# Calculated net spin moment per atom, density and degree of spin polarisation near the Fermi level for crystals of space group P-3m1

Listed below are 9 crystals of space group P-3m1. Their net spin moment per atom, density and degree of spin polarisation near the Fermi level were calculated in VASP with PBE.

```
crystal,net moment per atom (μB),density (g/cm³),degree of spin polarisation (%)
Nd2SeO2,1.20,6.86,100.00
CrGeTe2,1.00,6.19,86.46
CrAuSe2,0.77,8.46,40.22
MnNiTe2,0.84,7.51,28.37
MnCo2RuPb2,0.93,11.92,19.21
TaMnP2,0.50,8.59,15.84
ScFeAu2O4,0.61,8.59,12.04
Cu2Ru3,0.21,9.95,5.32
NiCu3Ru2,0.12,9.91,1.51
```

Of all entries, MnCo2RuPb2 has the highest density and CrGeTe2 the lowest density, with 11.92 g/cm³ and 6.19 g/cm³. Mostly, a crystal with a higher density has a lower degree of spin polarisation near the Fermi level. An exception is MnCo2RuPb2: its density is higher than that of ScFeAu2O4 (11.92 g/cm³ against 8.59 g/cm³), yet its degree of spin polarisation near the Fermi level is higher (19.21 % against 12.04 %).